For 15 crystals of two elements, minimum direct gaps were computed using DD-RSH-CAM in VASP 6.6.1, and the results are collected below. Relaxation of the structures was done separately, with HSE06+D3, before the runs listed here. Unlike the other columns, the mean atomic mass needs no calculation, only the formula.

| crystal | mean atomic mass (u) | minimum direct gap (eV) |
|---|---|---|
| CO2 (rutile) | 14.7 | 12.8 |
| CO2 (Pa-3) | 14.7 | 12.7 |
| CO2 (Pnma) | 14.7 | 12.6 |
| N2O (Pnma) | 14.7 | 11.5 |
| CS2 (rutile) | 25.4 | 5.9 |
| CS2 (P4_2/mnm) | 25.4 | 5.9 |
| GeBr3 (R-3) | 78.1 | 5.5 |
| H4C5 (P2_1/c) | 7.1 | 5.5 |
| Se2C (rutile) | 56.7 | 4.7 |
| GeI3 (R-3) | 113.3 | 3.9 |
| AlS (P6_3/mmc) | 29.5 | 3.7 |
| HgI (I4/mmm) | 163.7 | 2.8 |
| WS2 (R3m) | 82.7 | 2.5 |
| GaSe (P6_3/mmc) | 74.3 | 2.3 |
| MoSe2 (R3m) | 84.6 | 2.0 |

In general, the minimum direct gap falls as the mean atomic mass rises, with a few departures. Compare GeI3 with GaSe. The mean atomic mass of GeI3 is 113.3 u, that of GaSe 74.3 u, and yet the minimum direct gap of GeI3 (3.9 eV) is larger than that of GaSe (2.3 eV). Here too the tendency breaks down. With 78.1 u, GeBr3 has a higher mean atomic mass than AlS (29.5 u). Its minimum direct gap of 5.5 eV is nonetheless larger than the 3.7 eV found for AlS. The 4 crystals that contain oxygen have a mean minimum direct gap of 12.4 eV. The others average 4.1 eV. Between MoSe2 (2.0 eV) and CO2 (rutile) (12.8 eV) lies the whole spread of minimum direct gap in this table.